The table below lists the effective electron mass and minimum direct gap of 14 crystals of four elements. All values were calculated with r2SCAN+D3(BJ) in the unnamed code. Structural relaxation preceded these calculations and was done with r2SCAN.

| crystal | structure | electron mass (mₑ) | minimum direct gap (eV) |
|---|---|---|---|
| Bi4AsIO4 | C2/m | 0.2 | 0.7 |
| AlGa3P2N2 | Cm | 0.2 | 0.8 |
| La3Ti2N3O4 | I-4m2 | 0.5 | 1.4 |
| Al2Cd3SnO8 | Cm | 0.3 | 1.5 |
| La3Si2N3O4 | I-4m2 | 0.5 | 2.2 |
| SiGeSnN4 | P2_1/m | 0.3 | 2.3 |
| Zn3Al2SnO8 | Cm | 0.3 | 2.4 |
| ZrHfGe2O8 | C2/m | 1.0 | 2.7 |
| Y2ScAg3O6 | C2/m | 0.6 | 2.8 |
| NbGa2SbO8 | Cm | 0.4 | 3.4 |
| KScTi2O6 | Amm2 | 3.0 | 3.5 |
| LaMg2TaO6 | C2/m | 0.6 | 3.8 |
| KScZr2O6 | Amm2 | 1.6 | 4.2 |
| MgSc2GeO6 | P2_1/c | 1.8 | 5.1 |

In general, the minimum direct gap rises with the effective electron mass, though not in every case. The tendency does not hold for La3Ti2N3O4 and Zn3Al2SnO8: La3Ti2N3O4 has the larger effective electron mass, 0.5 mₑ against 0.3 mₑ, but a smaller minimum direct gap, 1.4 eV against 2.4 eV. The minimum direct gap ranges from 0.7 eV for Bi4AsIO4 to 5.1 eV for MgSc2GeO6.

Calculations of this kind do not show whether all of these crystals can be made. Some of them exist only on paper.